Using PBE in FLEUR, we calculated the band gaps of 8 crystals that contain oxygen, and the results are collected in the table below. The figure for mean atomic mass is no product of the calculations: the formula fixes it.

```
crystal,structure,band gap (eV),mean atomic mass (u)
Sr2ZrTiO6,I4/m,2.611,41.0
YAlO3,cubic perovskite,2.856,32.8
TiTaPb2O6,P4/mmm,0.000,73.9
LaAl2BiO6,P-3m1,2.262,49.8
ScBiO3,P3m1,1.310,60.4
HfGeO4,P4/mmm,0.000,52.5
TaPO4,Cmmm,0.000,46.0
SmCuBiO4,I4mm,0.000,69.6
```

The band gap and the mean atomic mass pull in opposite directions for most of these crystals, a larger band gap generally coming with a lower mean atomic mass. The comparison of ScBiO3 with TaPO4 goes against the trend. With 1.310 eV to 0.000 eV, ScBiO3 has the larger band gap, but with 60.4 u to 46.0 u, its mean atomic mass is the higher of the two.

Calculations of this type do not settle whether every crystal listed here can be made, and some of them are purely hypothetical.